# Computed maximum zone-centre phonon frequency without LO shift and density of states near the Fermi level of selected crystals of three elements

I calculated the maximum zone-centre phonon frequency without LO shift and density of states near the Fermi level for 7 crystals of three elements with PBEsol, using Quantum ESPRESSO 7.5, and list the results below.

```
crystal	structure	max. phonon at Γ, no LO shift (cm⁻¹)	DOS within 0.2 eV of the Fermi level (states/eV per atom)
La3YN	Pm-3m	232.89	1.0
KCdI3	cubic perovskite	121.81	0.3
SrCd2Sb2	P-3m1	140.11	0.0
HfTiC2	I4_1/amd	635.58	0.1
LaAlPb	I4_1md	314.56	0.4
TiAlPd2	Heusler	273.21	0.8
NaAlSi	P4/nmm	398.28	0.1
```

I find the largest value of density of states near the Fermi level for La3YN, 1.0 states/eV per atom, and the smallest for SrCd2Sb2, 0.0 states/eV per atom. There is no evident tendency linking density of states near the Fermi level and maximum zone-centre phonon frequency without LO shift among these entries.